### Comparison of crystals of space group Imm2 that contain selenium by minimum direct gap and volume per atom

For 9 crystals of space group Imm2 that contain selenium, the table gives the minimum direct gap and volume per atom. These are calculated values, obtained with PBEsol in VASP. Unlike the other columns, the mean atomic mass comes from the formula alone and needs no calculation.

| crystal | minimum direct gap (eV) | volume per atom (Å³) | mean atomic mass (u) |
|---|---|---|---|
| Hg2PbTe2Se | 0.470 | 36.114 | 157.09 |
| Mg2Hg3Se5 | 0.216 | 27.806 | 104.52 |
| Cd2HgSeS2 | 0.207 | 26.142 | 94.75 |
| MgCd4Se4S | 0.831 | 27.035 | 82.19 |
| MgCd2Se3 | 1.109 | 27.500 | 81.01 |
| Ga2Se3 | 0.624 | 24.390 | 75.27 |
| MgZn2Se2S | 1.686 | 22.458 | 57.51 |
| Zn2BeSe2S | 2.002 | 19.451 | 54.96 |
| Mg5TeSeS3 | 1.951 | 25.125 | 42.43 |

The largest volume per atom in the table belongs to Hg2PbTe2Se, at 36.114 Å³. At the other end, Zn2BeSe2S has the smallest volume per atom, at 19.451 Å³. By and large, the mean atomic mass and the volume per atom rise together here: where the mean atomic mass is higher, the volume per atom is usually larger too.

Compare Cd2HgSeS2 with MgCd2Se3. The mean atomic mass is 94.75 u for Cd2HgSeS2 and 81.01 u for MgCd2Se3, so Cd2HgSeS2 has the higher mean atomic mass. Even so, its volume per atom is smaller: 26.142 Å³ against 27.500 Å³. Among these crystals, 3 contain mercury. Their mean volume per atom is 30.021 Å³, while the rest have a mean volume per atom of 24.326 Å³.